**Films that contain aluminium: work function and density of states near the Fermi level**

The table below holds work function and density of states near the Fermi level for 15 films that contain aluminium. All values were calculated with PBE using Quantum ESPRESSO 7.5. Geometry from a prior relaxation with PBEsol.

```
crystal           crystal structure                     film  work function (eV)  DOS within 0.2 eV of the Fermi level (states/eV per atom)
AlGaIrRu(110)                  P4mm                    8.5 Å               4.833                                                      0.735
Al3Ni2Cu(010)                  Cmmm                   18.4 Å               4.624                                                      0.339
Al2NiRu(110)                 P4/mmm                   12.6 Å               4.801                                                      0.473
AlSb(110)                      Cmcm                   16.7 Å               4.642                                                      0.403
Al3Ni2(0001)                   R-3m                    9.9 Å               4.279                                                      0.464
AlAu2(001)                        –   9 Å, Au at the surface               4.719                                                      0.309
AlNi(110)                 CsCl type                   18.2 Å               4.750                                                      0.469
Ti2Al3Ir(010)                     –  12 Å, Ir at the surface               4.102                                                      0.708
Ti3Al(10-10)                      –  10 Å, Al at the surface               4.594                                                      1.258
TiAlCo2(110)                 P4/mmm                    8.3 Å               4.499                                                      0.452
Al2Cu(001)                     Immm                   16.6 Å               4.161                                                      0.325
Zr3Ta5Al2N5(100)                  –   8 Å, Al at the surface               4.272                                                      0.502
AlPd(110)                 CsCl type                    4.3 Å               4.763                                                      0.433
Al2Au5(311)                       –   9 Å, Al at the surface               4.554                                                      0.370
Zr2AlPt(001)                      –   8 Å, Al at the surface               4.168                                                      0.911
```

No clear relation between density of states near the Fermi level and work function in this table. Range of work function: from 4.102 eV for Ti2Al3Ir(010) to 4.833 eV for AlGaIrRu(110).